**Results for crystals of space group Cm: effective electron mass, effective hole mass and band gap**

This brief records the effective electron mass, effective hole mass and band gap calculated for 11 crystals of space group Cm. All values came from PBE calculations run in VASP. Some of the crystals here exist only on paper, and the calculations did not indicate which of them can be made.

```json
[
  {"crystal": "Y2ScNbO7", "electron mass (mₑ)": 3.34, "hole mass (mₑ)": 2.6, "band gap (eV)": 4.2},
  {"crystal": "SrSiGe2S5", "electron mass (mₑ)": 1.49, "hole mass (mₑ)": 0.7, "band gap (eV)": 0.9},
  {"crystal": "MgZn4O5", "electron mass (mₑ)": 0.19, "hole mass (mₑ)": 0.5, "band gap (eV)": 1.1},
  {"crystal": "Mg5MnTe4Se2", "electron mass (mₑ)": 1.40, "hole mass (mₑ)": 0.5, "band gap (eV)": 1.7},
  {"crystal": "Cd3Pb2TeSe4", "electron mass (mₑ)": 0.30, "hole mass (mₑ)": 0.4, "band gap (eV)": 1.1},
  {"crystal": "MnZn5Te4Se2", "electron mass (mₑ)": 0.08, "hole mass (mₑ)": 0.2, "band gap (eV)": 0.9},
  {"crystal": "ZnCd5Se5S", "electron mass (mₑ)": 0.07, "hole mass (mₑ)": 0.2, "band gap (eV)": 0.6},
  {"crystal": "Ga5AsP4", "electron mass (mₑ)": 0.08, "hole mass (mₑ)": 0.2, "band gap (eV)": 1.2},
  {"crystal": "Ca2Mg4Bi3P", "electron mass (mₑ)": 0.07, "hole mass (mₑ)": 0.1, "band gap (eV)": 0.5},
  {"crystal": "Mg2ZnCd2Hg3Te8", "electron mass (mₑ)": 0.04, "hole mass (mₑ)": 0.1, "band gap (eV)": 0.4},
  {"crystal": "AlGa2SbAs2", "electron mass (mₑ)": 0.03, "hole mass (mₑ)": 0.1, "band gap (eV)": 0.3}
]
```

Across the table, the effective electron mass ranged from 0.03 mₑ for AlGa2SbAs2 to 3.34 mₑ for Y2ScNbO7. Crystals with a larger effective electron mass mostly had a larger effective hole mass as well. Cd3Pb2TeSe4 and MgZn4O5 went against this tendency. Cd3Pb2TeSe4 had the larger effective electron mass (0.30 mₑ against 0.19 mₑ), yet its effective hole mass (0.4 mₑ) was smaller than that of MgZn4O5 (0.5 mₑ).